## Computed density, formation energy and volume per atom of crystals of space group P3

We run MACE-MPA-0 calculations in MACE 0.3.16 on 11 crystals of space group P3 and collect their density, formation energy and volume per atom in the table below.

```
crystal         density (g/cm³)  formation energy (eV/atom)  volume per atom (Å³)
HfTiSi2O8                  2.76                      -3.120                20.608
LaYBr3Cl3                  4.10                      -2.276                29.062
Cr3Ag2TeSe4S2              6.30                      -0.331                19.326
Ta2NbN3                   12.20                      -1.017                11.268
Ta2WN3                    14.76                      -0.785                11.024
Ta2RuN3                   12.71                      -0.629                10.998
Ti3GeO8                    2.17                      -2.823                21.911
Ta2VN3                    11.73                      -0.967                10.728
Ba3Zn3AsPTeO14             5.01                      -2.196                15.369
Hf3Ru3BiAs2               12.56                      -0.540                17.589
Hf3GeO8                    3.74                      -3.024                27.238
```

When the volume per atom goes up, the density mostly goes down. LaYBr3Cl3 breaks this: its volume per atom is 29.062 Å³ against 20.608 Å³ for HfTiSi2O8, so it has the larger volume per atom, yet its density of 4.10 g/cm³ is higher than the 2.76 g/cm³ of HfTiSi2O8. The mean atomic mass settles it: 71.7 u for LaYBr3Cl3 and 34.2 u for HfTiSi2O8. Density divides that mass by the volume per atom, so even with more room per atom, LaYBr3Cl3 ends up the denser of the two.